Each row of the table below is one of 14 films that contain aluminium. The columns give the density of states near the Fermi level and work function, which we calculated with PBEsol in SIESTA. As a first step, done beforehand, the crystal structures had been relaxed with PBE.

| crystal | crystal structure | film | DOS within 0.2 eV of the Fermi level (states/eV per atom) | work function (eV) |
|---|---|---|---|---|
| AlCoAg(11-20) | P3m1 | 4.2 Å | 0.9 | 4.032 |
| Al2NiPt(100) | Pmn2_1 | 4.1 Å | 0.5 | 4.631 |
| AlPt(001) | P2_13 | 9.8 Å | 0.3 | 4.502 |
| Al3TlAu4(100) | – | 13 Å, Tl at the surface | 0.4 | 3.792 |
| Ta2Al3Pd3(100) | – | 8 Å, Pd at the surface | 0.8 | 4.387 |
| TiTaAl4(010) | Amm2 | 7.9 Å | 0.5 | 4.115 |
| Al2Cu3(001) | C2/m | 12.9 Å | 0.3 | 4.031 |
| TiAlCu2(110) | P4mm | 6.2 Å | 0.8 | 4.202 |
| AlNi(110) | P2_13 | 9.8 Å | 0.5 | 4.403 |
| Ba3Al3SiGe2(10-10) | R32 | 8.7 Å | 0.6 | 2.840 |
| Al3Cu(11-20) | R-3m | 7.1 Å | 0.3 | 3.958 |
| Y2AlSi2(100) | Immm | 12.2 Å | 0.6 | 3.310 |
| TiAl(11-20) | WC type | 10.1 Å | 0.8 | 3.134 |
| Al6In4Co5Ni5(110) | – | 10 Å, In at the surface | 0.5 | 4.032 |

Sorting the crystals by density of states near the Fermi level did not put the work function in any clear order. The mean work function was 4.355 eV for the 3 crystals that contain nickel and 3.846 eV for all the others.